In the table below are the density of states near the Fermi level and surface energy of 6 films with (11-20) faces that contain carbon. These values were not taken from elsewhere but calculated by us with PBE in GPAW 26.7.0.

| crystal | crystal structure | film | DOS within 0.2 eV of the Fermi level (states/eV per atom) | surface energy (J/m²) |
|---|---|---|---|---|
| Y2C(11-20) | R-3m | 3.6 Å | 0.93 | 1.1 |
| WMoC(11-20) | R3m | 7.5 Å | 0.74 | 3.2 |
| ZrHfCN(11-20) | P3m1 | 6.4 Å | 0.52 | 2.7 |
| Ge3C(11-20) | R3m | 5.5 Å | 0.46 | 0.6 |
| Si3Ge2SnC2(11-20) | P3m1 | 5.5 Å | 0.46 | 0.8 |
| Si6SnC(11-20) | R3m | 7.5 Å | 0.20 | 0.8 |

On the whole, crystals with a higher density of states near the Fermi level also tend to have a higher surface energy, although the trend is not without exceptions. Against this trend, Ge3C(11-20) combines a higher density of states near the Fermi level than Si6SnC(11-20) (0.46 states/eV per atom versus 0.20 states/eV per atom) with a surface energy that is lower (0.6 J/m² versus 0.8 J/m²). The density of states near the Fermi level ranges from 0.20 states/eV per atom for Si6SnC(11-20) up to 0.93 states/eV per atom for Y2C(11-20).